Calculated values of lattice parameter a and minimum direct gap for 8 crystals of space group P3m1 that contain nitrogen follow. Method: vdW-DF-cx. Program: SIESTA.

| crystal | a (Å) | minimum direct gap (eV) |
|---|---|---|
| Zn2IN | 3.63 | 0.3 |
| Zn2BrN | 3.50 | 0.2 |
| GaInN2 | 3.39 | 0.1 |
| Ga2InN3 | 3.32 | 0.4 |
| ScGa2N3 | 3.29 | 2.1 |
| AlGa2N3 | 3.17 | 2.3 |
| GaAl3N4 | 3.15 | 3.3 |
| ZnSiN2 | 3.06 | 0.7 |

Of all entries, GaAl3N4 shows the largest minimum direct gap (3.3 eV) and GaInN2 the smallest minimum direct gap (0.1 eV). A larger lattice parameter a mostly goes with a smaller minimum direct gap in this table.

Zn2IN has a larger lattice parameter a than GaInN2 (3.63 Å against 3.39 Å). Its minimum direct gap is nevertheless larger: 0.3 eV against 0.1 eV. The same holds for AlGa2N3 against ZnSiN2: lattice parameter a 3.17 Å against 3.06 Å, hence larger for AlGa2N3, while the minimum direct gap of AlGa2N3 (2.3 eV) is larger than the 0.7 eV of ZnSiN2. Mean minimum direct gap: 0.4 eV for the 3 crystals that contain zinc, 1.6 eV for the rest.